Table: maximum shift of a host atom, outward shift of the neighbours and defect formation energy for point defects in crystals that contain oxygen

The table below gives the maximum shift of a host atom, outward shift of the neighbours and defect formation energy of 12 point defects in crystals that contain oxygen, all calculated with PBEsol in VASP.

```
crystal,crystal structure,defect,max. shift of a host atom (Å),mean outward shift of neighbours (Å),defect formation energy (eV)
IrWO4,Cmmm,"O vacancy (next to 2 Ir and 1 W), cell of 23 atoms",0.59,-0.374,3.996
TiO2,rutile,"Ti vacancy, cell of 23 atoms",0.54,0.199,15.090
HfTi3O8,C2/m,"O vacancy (site 3 of 3), cell of 35 atoms",0.34,0.278,4.878
CeHfO4,C2/c,"Ce-on-Hf antisite, cell of 24 atoms",0.26,0.127,0.636
RuO2,P4_2/mnm,"Ru vacancy, +1% biaxial strain in the (001) plane, cell of 23 atoms",0.23,0.197,2.747
Ba2LaTlCu2O7,Pmm2,"Cu vacancy, cell of 25 atoms",0.19,0.130,1.695
MnAl2O4,spinel,"Mn vacancy, cell of 27 atoms",0.18,0.075,3.549
AlCuMo2O8,P2,"Al-on-Mo antisite (4-fold site), cell of 24 atoms",0.16,0.017,1.128
AlIn2Cu3O6,P-3m1,"Cu-on-Al antisite, cell of 48 atoms",0.13,0.118,5.616
IrRuW2O8,Cmm2,"Ir-on-W antisite (site 2 of 2), cell of 24 atoms",0.12,0.050,3.452
MgSiO3,Pnma,"O vacancy (3-fold site), cell of 39 atoms",0.12,-0.027,6.530
Al2SiO5,Pnma,"Si-on-Al antisite (6-fold site), cell of 32 atoms",0.09,-0.067,4.682
```

Sorting by maximum shift of a host atom does not sort the defect formation energy in any recognizable way. Of the crystals in the table, the Ti vacancy in TiO2 has the highest defect formation energy, 15.090 eV, and the Ce-on-Hf antisite in CeHfO4 the lowest defect formation energy, 0.636 eV. The defects are neutral, and their energies are for atoms exchanged with the pure elements.